The table below lists the density, longitudinal speed of sound, elastic constant C33 and Poisson's ratio of 7 crystals that contain mercury. All values were calculated with PBEsol in VASP 6.6.1.

| crystal | structure | density (g/cm³) | longitudinal speed of sound (km/s) | C33 (GPa) | Poisson's ratio |
|---|---|---|---|---|---|
| MgHg2Te3 | P3m1 | 6.539 | 2.935 | 61.6 | 0.356 |
| Cd3HgTe4 | P-4m2 | 6.342 | 3.090 | 52.6 | 0.348 |
| Cd3HgTe3S | R3m | 6.229 | 3.179 | 64.1 | 0.353 |
| Hg2Ir | P4/mmm | 15.533 | 3.592 | 243.6 | 0.320 |
| Mg3Hg2Se5 | I-4m2 | 5.292 | 3.597 | 56.2 | 0.364 |
| Cd2HgSeS2 | P3m1 | 6.017 | 3.625 | 90.7 | 0.374 |
| MgHgGe2As4 | I-4 | 5.586 | 4.088 | 75.1 | 0.307 |

The density and the longitudinal speed of sound mostly move in opposite directions. A crystal with a higher density usually has a lower longitudinal speed of sound. One exception: Hg2Ir has a higher density than Cd3HgTe4 (15.533 g/cm³ against 6.342 g/cm³), while the longitudinal speed of sound of Hg2Ir is higher (3.592 km/s against 3.090 km/s). At the upper end of the density values is Hg2Ir, with 15.533 g/cm³. At the lower end is Mg3Hg2Se5, with 5.292 g/cm³. Not all of these crystals are known to be makeable. Some exist only on paper, and calculations of this kind do not settle the question.